## Calculated values of mean nearest-neighbour distance and density for crystals of space group P4/mmm

The following table gives the mean nearest-neighbour distance and density for 12 crystals of space group P4/mmm. These values come from r2SCAN calculations carried out in GPAW 26.7.0. Mean atomic masses are obtained from the formula and are not results of the calculations.

```
crystal   mean nearest-neighbour distance (Å)  mean atomic mass (u)  density (g/cm³)
TiTa                                    2.830                114.41           10.787
HgZnTe2                                 2.945                130.29            8.312
AlGa2Co3                                2.462                 57.20            8.257
BaTaPO2                                 2.340                 76.25            7.330
SnPbTeSe                                3.133                133.12            7.109
CuAgBr2                                 2.806                 82.81            6.225
ZnSnSe2                                 2.833                 85.51            6.178
NaCu4Se3                                2.546                 64.26            5.801
InP                                     2.749                 72.90            5.635
VAl                                     2.657                 38.96            4.562
CsGeI2Br                                3.113                107.85            4.537
Al2AsP                                  2.580                 39.96            3.860
```

The mean nearest-neighbour distance mostly increases together with the mean atomic mass. The trend does not hold for BaTaPO2 and VAl. Although the mean atomic mass of BaTaPO2 is higher (76.25 u compared with 38.96 u), its mean nearest-neighbour distance is smaller, at 2.340 Å against 2.657 Å.